**Results for crystals of two elements, elastic constant C44 and volume per atom**

For 13 crystals of two elements I computed the elastic constant C44 and volume per atom with PBEsol in ABINIT, and the results are collected in the table below.

| crystal | C44 (GPa) | volume per atom (Å³) |
|---|---|---|
| PbS (rock salt) | 20 | 25.8 |
| Ag2S (Pn-3m) | 1 | 25.3 |
| ScSb (rock salt) | 23 | 24.5 |
| SiGe (P-6m2) | 44 | 21.3 |
| YF3 (ReO3 type) | 10 | 20.3 |
| GaP (wurtzite) | 42 | 20.1 |
| LiZr (CsCl type) | 47 | 18.3 |
| Li2Se (antifluorite) | 28 | 17.6 |
| SrH2 (fluorite) | 26 | 16.2 |
| ZrC (zinc blende) | 51 | 16.1 |
| AlCu (CsCl type) | 54 | 12.9 |
| ZrO2 (P4_2/nmc) | 34 | 11.1 |
| Li2O (antifluorite) | 59 | 8.1 |

Crystals with a higher elastic constant C44 tend to have a smaller volume per atom, though the trend is not strict. The trend breaks for SiGe relative to SrH2, where a higher elastic constant C44 (44 GPa rather than 26 GPa) comes with a volume per atom that is larger, namely 21.3 Å³ rather than 16.2 Å³. The elastic constant C44 spans from 1 GPa for Ag2S up to 59 GPa for Li2O.